The table below lists the mean nearest-neighbour distance and maximum atomic spin moment of 8 crystals that contain manganese, calculated with PBEsol in GPAW.

```
crystal             mean nearest-neighbour distance (Å)  max. spin moment of an atom (μB)
KMnTlF4 (I4mm)                                     2.25                               4.4
MnCr4FeS8 (F-43m)                                  2.32                               3.9
MnO (Cmc2_1)                                       1.99                               3.9
MnPbAsF (P4/nmm)                                   2.49                               3.2
MnFe2Pt (I4/mmm)                                   2.54                               3.0
MnInF3 (R3m)                                       2.20                               4.5
MnCo2CuGe2 (P-3m1)                                 2.40                               2.8
LaMnZn2 (P4/mmm)                                   2.76                               3.2
```

Among the crystals considered, LaMnZn2 has the largest mean nearest-neighbour distance (2.76 Å) and MnO the smallest (1.99 Å). In general, a larger mean nearest-neighbour distance is accompanied by a smaller maximum atomic spin moment. Not all crystals follow this pattern. The mean nearest-neighbour distance is larger for LaMnZn2 (2.76 Å) than for MnCo2CuGe2 (2.40 Å), whereas the maximum atomic spin moment of LaMnZn2 (3.2 μB) is larger than that of MnCo2CuGe2 (2.8 μB).